### Computed Young's modulus and longitudinal speed of sound for a set of crystals of four elements

We calculated the Young's modulus and longitudinal speed of sound of 16 crystals of four elements with PBE as implemented in the unnamed code, and the values are collected in the table.

```
crystal	Young's modulus (GPa)	longitudinal speed of sound (km/s)
InBSbP (R3m)	109.47	4.971
Al4SbAs2P (Pmm2)	95.70	5.745
ZnHg2TeS2 (Imm2)	48.04	3.289
LuAlGa2O6 (R3)	201.61	6.318
HfMoCN (P3m1)	299.76	6.093
TaAlPb2O6 (Amm2)	154.33	4.833
Si14Ge4SnC (P1)	145.64	7.019
CsYZnTe3 (Cmcm)	24.25	2.484
CsLiWO4 (F-43m)	32.67	3.429
Zr4TeS3O4 (R3)	121.44	5.737
In2CuAg4Pd (Pmm2)	61.86	3.568
Al2Ga3InN6 (C2/m)	298.20	7.529
Zr2AsP3S12 (Pm)	26.89	3.579
Al6Sb3AsP2 (Cm)	87.45	5.447
Ti2CdGeO6 (R3)	84.44	5.465
Pb4TeSeS2 (P2/m)	67.88	3.292
```

In most cases, a higher longitudinal speed of sound was accompanied by a higher Young's modulus. For Al4SbAs2P and TaAlPb2O6, the relation was reversed: Al4SbAs2P had the higher longitudinal speed of sound (5.745 km/s, compared with 4.833 km/s), yet its Young's modulus (95.70 GPa) was lower than that of TaAlPb2O6 (154.33 GPa). Of the crystals in the table, Al2Ga3InN6 had the highest longitudinal speed of sound (7.529 km/s) and CsYZnTe3 the lowest longitudinal speed of sound (2.484 km/s).